The table lists minimum optical phonon frequency, elastic constant C11, Young's modulus and elastic constant C13 for 12 crystals of space group R-3m. All values were calculated with PBEsol in the unnamed plane-wave code.

```
crystal     min. optical phonon at Γ (cm⁻¹)  C11 (GPa)  Young's modulus (GPa)  C13 (GPa)
Ta2CS                                 155.7     376.83                  270.7      176.9
Nb2Co3Mo                               83.3     407.82                  291.3      176.4
ZrMoSi2                               148.2     219.11                  118.6      136.1
Al4CoIr2                               73.8     305.46                  199.3      124.1
YSc2Ga2N5                              77.2     377.51                  235.4      102.1
Sc2GaIn2N5                             77.9     373.13                  257.3      101.9
Sc4InN5                               100.0     416.65                  341.7      100.8
YAuO2                                  95.1     177.03                   80.0      100.5
Sc3AlN4                               151.6     443.87                  382.9       98.1
Ge3Sn3N8                              128.4     379.35                  288.6       89.8
Zr5Al2C3                               61.3     302.40                  253.2       72.9
HfZn3Ga3                               55.3     188.45                  127.9       39.5
```

Sorted by elastic constant C11, the crystals show a mostly rising Young's modulus. A crystal with a higher elastic constant C11 usually has a higher Young's modulus. Compare YSc2Ga2N5 and Sc2GaIn2N5. For YSc2Ga2N5, the elastic constant C11 is 377.51 GPa, for Sc2GaIn2N5 it is 373.13 GPa. So the elastic constant C11 of YSc2Ga2N5 is higher. But the Young's modulus of YSc2Ga2N5, 235.4 GPa, is lower than that of Sc2GaIn2N5, 257.3 GPa. The mean elastic constant C11 is 398.10 GPa for the 5 crystals that contain nitrogen. It is 282.44 GPa for the rest. Sc3AlN4 has the highest elastic constant C11 in the table, 443.87 GPa. The lowest elastic constant C11 belongs to YAuO2, with 177.03 GPa.